A table of films that contain cobalt with their surface energy and mean nearest-neighbour distance

The table lists 15 films that contain cobalt with their surface energy and mean nearest-neighbour distance, calculated with MEAM in LAMMPS.

| crystal | crystal structure | film | surface energy (J/m²) | mean nearest-neighbour distance (Å) |
|---|---|---|---|---|
| CoPt(10-10) | R-3m | 5.5 Å | 2.4 | 2.528 |
| CoCu2(001) | I4/mmm | 22.0 Å | 1.4 | 2.522 |
| CoPd(10-10) | R-3m | 4.6 Å | 2.0 | 2.504 |
| Fe2CoNi(100) | I-4m2 | 5.2 Å | 2.3 | 2.482 |
| CoNi2(100) | C2/m | 6.0 Å | 1.7 | 2.459 |
| Co6Pd(100) | C2/m | 7.8 Å | 2.3 | 2.447 |
| Co2Cu(10-10) | P-3m1 | 8.5 Å | 1.8 | 2.447 |
| Fe3Co2Ni(100) | Cmmm | 5.7 Å | 2.3 | 2.436 |
| CoCu(11-20) | WC type | 6.1 Å | 1.7 | 2.427 |
| Fe2Co(100) | Fmmm | 7.0 Å | 2.4 | 2.422 |
| FeCoNi(100) | I4mm | 6.2 Å | 2.2 | 2.406 |
| MnCo(110) | CsCl type | 4.0 Å | 1.6 | 2.401 |
| MnCoNi2(110) | F-43m | 5.9 Å | 1.7 | 2.386 |
| Al2CoNi(100) | P2_1 | 9.1 Å | 1.5 | 2.375 |
| FeCo(010) | Cmmm | 4.0 Å | 2.2 | 2.369 |

Al2CoNi(100) and FeCo(010) show that a similar mean nearest-neighbour distance need not mean a similar surface energy. The mean nearest-neighbour distances are 2.375 Å and 2.369 Å, the surface energies 1.5 J/m² and 2.2 J/m². Sorting the crystals by mean nearest-neighbour distance gives no clear pattern in their surface energy. Of the crystals listed, 5 contain iron. Their mean surface energy is 2.3 J/m², compared with 1.8 J/m² for the others.